## Calculated elastic constant C44 and shear modulus for crystals of two elements

The table below lists the calculated elastic constant C44 and shear modulus of 18 crystals of two elements. All values were obtained with SevenNet-l3i5 in SevenNet 0.13.0.

```
crystal	C44 (GPa)	shear modulus (GPa)
Fe7Ru (Im-3m)	113.7	57.3
K3Bi (Fm-3m)	11.5	4.5
PtS (rock salt)	21.8	13.6
Si3N4 (P6_3/m)	97.9	114.7
ScN (rock salt)	146.0	140.6
CdO (zinc blende)	33.5	19.8
MgS (rock salt)	47.2	43.1
MoO3 (P6/mmm)	44.8	88.9
Li11Co2 (I-43m)	13.1	14.3
NbV3 (P4/mmm)	33.1	40.8
InP (R-3m)	12.5	18.1
ZrIr3 (Cu3Au type)	121.3	103.5
Al3Co (P4_2/mnm)	44.8	38.9
InN (zinc blende)	68.4	46.2
Ge3N4 (P6_3/m)	62.0	72.7
Co7Ru (P4/mmm)	144.9	81.7
InSb (rock salt)	7.6	14.4
Ru3Sb (Cu3Au type)	51.4	44.2
```

The spread in shear modulus is bounded by K3Bi, at 4.5 GPa, and ScN, at 140.6 GPa. There is a general tendency for the shear modulus to be higher where the elastic constant C44 is higher.

The tendency does not hold everywhere. For InN, the elastic constant C44 is 68.4 GPa, above the 44.8 GPa of MoO3, but the shear modulus of InN, 46.2 GPa, is lower than that of MoO3, 88.9 GPa. Also at odds with the trend are Co7Ru and Si3N4. The elastic constant C44 of Co7Ru, 144.9 GPa, is higher than that of Si3N4, 97.9 GPa, whereas the shear modulus of Co7Ru, 81.7 GPa, is lower than the 114.7 GPa found for Si3N4. Similar elastic constants C44 of 146.0 GPa and 144.9 GPa conceal a clear difference in shear modulus between ScN and Co7Ru: 140.6 GPa compared with 81.7 GPa. The 4 crystals that contain nitrogen have a mean shear modulus of 93.5 GPa, the others one of 41.6 GPa.